## Mean nearest-neighbour distance and density of crystals of space group P4mm

The values in the following table are the mean nearest-neighbour distance and density of 13 crystals of space group P4mm. I obtained them from SevenNet-l3i5+D3(BJ) calculations carried out in SevenNet 0.13.0. The column of mean atomic mass needs no calculation, since the formula fixes it.

```
crystal    mean nearest-neighbour distance (Å)  density (g/cm³)  mean atomic mass (u)
Ca2SnPbF8                                 2.26              5.0                    47
BaTiO3                                    2.10              5.9                    47
Na2TaNbO6                                 2.07              5.5                    42
Li2TaNbO6                                 1.95              5.0                    38
RbTaO3                                    2.10              6.3                    63
K2TaNbO6                                  2.13              5.7                    45
PbZrO3                                    2.15              7.7                    69
CaSnO2                                    2.21              4.5                    48
SrTiO3                                    2.09              5.1                    37
MgTiO3                                    1.88              3.2                    24
Sr2SnPbF8                                 2.31              5.5                    54
SrHfSe3                                   2.69              6.0                   101
MgGeO3                                    1.87              4.2                    29
```

Of the crystals listed, PbZrO3 has the highest density, 7.7 g/cm³, and MgTiO3 the lowest, 3.2 g/cm³. On the whole, the density is higher where the mean atomic mass is higher.

The tendency does not hold for CaSnO2 and Na2TaNbO6: with 48 u the mean atomic mass of CaSnO2 is higher than the 42 u of Na2TaNbO6, while the density of CaSnO2, 4.5 g/cm³, is lower than that of Na2TaNbO6, 5.5 g/cm³. The lower density of CaSnO2 comes from its larger volume per atom, 17.6 Å³ compared with 12.6 Å³ for Na2TaNbO6, which outweighs the heavier atoms. In the series Li2TaNbO6 5.0 g/cm³, Na2TaNbO6 5.5 g/cm³, K2TaNbO6 5.7 g/cm³ a single element is replaced by the next one down its group each time, and each replacement raises the density.